## Formation energy and lattice parameter a for a set of crystals of space group P4/mbm that contain fluorine

This table summarizes calculated values of formation energy and lattice parameter a for 8 crystals of space group P4/mbm that contain fluorine. Each value comes from r2SCAN, as implemented in VASP.

| crystal | formation energy (eV/atom) | a (Å) |
|---|---|---|
| Tl3GeF7 | -2.347 | 7.95 |
| Cs3PtF5 | -2.453 | 7.91 |
| Cs3PdF5 | -2.509 | 7.86 |
| Tl3SiF7 | -2.684 | 7.84 |
| Cs3NiF5 | -2.626 | 7.84 |
| Cs3CuF5 | -2.597 | 7.80 |
| K3SiF7 | -3.331 | 7.61 |
| RbAlF4 | -3.679 | 5.10 |

A higher formation energy generally goes along with a larger lattice parameter a in this set. An example of an exception is provided by Cs3CuF5 and Tl3SiF7. The formation energy is higher for Cs3CuF5 (-2.597 eV/atom) than for Tl3SiF7 (-2.684 eV/atom), but the lattice parameter a is smaller for Cs3CuF5, at 7.80 Å against 7.84 Å. When one element is replaced by the next down its group of the periodic table, the lattice parameter a rises at each step: Cs3NiF5 7.84 Å, Cs3PdF5 7.86 Å, Cs3PtF5 7.91 Å.